The table below lists minimum optical phonon frequency, maximum zone-centre phonon frequency without LO shift and volume per atom for 9 crystals of three elements, all calculated with PET-OMat-S in UPET.

```
crystal       structure  min. optical phonon at Γ (cm⁻¹)  max. phonon at Γ, no LO shift (cm⁻¹)  volume per atom (Å³)
Si2Ge3Sn5            Cm                               48                                   340                29.132
LuPtBi     half-Heusler                              113                                   119                24.663
Mg4SiGe3           Amm2                               37                                   283                19.498
TiGa2Ag         Heusler                              125                                   183                16.767
Al13Co2Pb          Amm2                              -48                                   359                16.460
Ni2PdPt             R3m                               68                                   273                13.367
HfPdO3              R-3                              102                                   627                12.825
Mn3PtF8           P-42m                             -146                                   402                12.709
FeCoN            Pmn2_1                              120                                   561                 9.141
```

In most cases a larger volume per atom goes along with a lower maximum zone-centre phonon frequency without LO shift. The trend breaks for Si2Ge3Sn5 and TiGa2Ag. With 29.132 Å³ against 16.767 Å³, the volume per atom of Si2Ge3Sn5 is larger, while its maximum zone-centre phonon frequency without LO shift of 340 cm⁻¹ is higher than the 183 cm⁻¹ of TiGa2Ag.

The phonon table follows the usual convention of writing imaginary frequencies as negative numbers. Any such entry means this form of the structure is not stable.